Calculated values of the elastic constant C11, Poisson's ratio and band gap for 16 crystals of space group Fd-3m are collected in the table. The calculations used PBEsol in VASP.

| crystal | C11 (GPa) | Poisson's ratio | band gap (eV) |
|---|---|---|---|
| CsAlSe2 | 34.51 | 0.40 | 0.6 |
| CsAlS2 | 45.67 | 0.37 | 1.9 |
| ZrS2 | 67.91 | 0.22 | 0.3 |
| HfS2 | 75.74 | 0.22 | 0.4 |
| TiS2 | 82.88 | 0.25 | 0.0 |
| KAlO2 | 113.05 | 0.33 | 2.9 |
| CsAlO2 | 128.16 | 0.29 | 4.4 |
| WS2 | 163.26 | 0.23 | 0.0 |
| Nb2Cd2O7 | 259.11 | 0.28 | 2.0 |
| Ta2Zn2O7 | 271.71 | 0.29 | 1.6 |
| Ta2Cd2O7 | 274.34 | 0.28 | 2.0 |
| Cd2Sb2O7 | 277.87 | 0.28 | 0.5 |
| AgPO3 | 318.88 | 0.32 | 0.6 |
| Lu2Hf2O7 | 346.45 | 0.27 | 2.5 |
| Fe3N4 | 440.97 | 0.34 | 0.0 |
| Lu2Si2O7 | 455.87 | 0.25 | 5.0 |

Averaged over the 3 crystals that contain caesium, the Poisson's ratio is 0.35, compared with 0.27 for the rest. In this table, no clear link between the band gap and the Poisson's ratio can be seen.